The table below holds the change in volume per atom and distance to the site's neighbours of 7 point defects in crystals that contain nitrogen, obtained from SevenNet-0 calculations performed in SevenNet.

\begin{tabular}{lrrrr}
\hline
crystal & crystal structure & defect & change in volume (\%) & mean distance to neighbours (Å) \\
\hline
TaMoN2 & P-3m1 & Mn-doped, cell of 36 atoms & 0.12 & 2.198 \\
Ge2SiN4 & I-42d & B-doped, cell of 28 atoms & -2.32 & 1.593 \\
Zr3Si3N8 & R3 & Ge-doped, cell of 28 atoms & -0.22 & 1.960 \\
AlN & wurtzite & In-doped, cell of 48 atoms & 1.86 & 2.121 \\
Si3N4 & P6\_3/m & O-doped, cell of 28 atoms & 0.43 & 1.824 \\
Al3PN2 & P3m1 & 16.7\% Cd & 2.62 & 2.258 \\
V2W2MoC3N2 & Cm & 16.7\% S & 3.99 & 2.327 \\
\hline
\end{tabular}

- At the extremes of change in volume per atom lie V2W2MoC3N2 with 16.7% S, with 3.99 %, and B-doped Ge2SiN4, with −2.32 %.
- Crystals with a larger distance to the site's neighbours tend to have a larger change in volume per atom as well.
- The trend does not hold for Mn-doped TaMoN2 and In-doped AlN. Although the distance to the site's neighbours of Mn-doped TaMoN2 is larger (2.198 Å versus 2.121 Å), its change in volume per atom, 0.12 %, is smaller than that of In-doped AlN, 1.86 %.
- For the 3 crystals that contain silicon, the change in volume per atom averages −0.70 %, compared with 2.15 % for the rest.